## Calculated densities of states near the Fermi level of crystals that contain mercury

The following table gives calculated values of densities of states near the Fermi level for 14 crystals that contain mercury. The calculations were carried out in GPAW 26.7.0 at the LDA level. As a preliminary step, the crystal structures had been relaxed with PBEsol, and these structures were then used unchanged. Unlike the other columns, the mean atomic mass was not calculated but derived from the formula of each crystal.

| crystal | structure | mean atomic mass (u) | DOS within 0.2 eV of the Fermi level (states/eV per atom) |
|---|---|---|---|
| CeHgPd | P-62m | 149 | 2.644 |
| Sc4HgPb | P-6m2 | 98 | 1.423 |
| TiAg2HgO4 | P-3m1 | 66 | 0.946 |
| BaHg | CsCl type | 169 | 0.666 |
| Hg4CI4 | I4/mmm | 147 | 0.414 |
| AuHgPbSb2 | Cm | 170 | 0.386 |
| HgS | P3_121 | 116 | 0.365 |
| CuHg3 | Cu3Au type | 166 | 0.332 |
| CuHg3 | P6_3/mmc | 166 | 0.300 |
| CdHg2 | I4/mmm | 171 | 0.296 |
| La2HgGeO6 | P4/mmm | 65 | 0.293 |
| HgPd | P4/mmm | 154 | 0.270 |
| MnHgSeS | P3m1 | 92 | 0.195 |
| CdHgO2 | P4/mmm | 86 | 0.166 |

The values of mean atomic mass give no useful indication of the density of states near the Fermi level within this set of crystals. CeHgPd and Hg4CI4 have nearly the same mean atomic mass, 149 u and 147 u, but clearly different values of density of states near the Fermi level, namely 2.644 states/eV per atom and 0.414 states/eV per atom. At the upper end of the density of states near the Fermi level values stands CeHgPd with 2.644 states/eV per atom, and at the lower end stands CdHgO2 with 0.166 states/eV per atom. Whether every one of these crystals can be made is not something these calculations reveal, and some of them exist only on paper.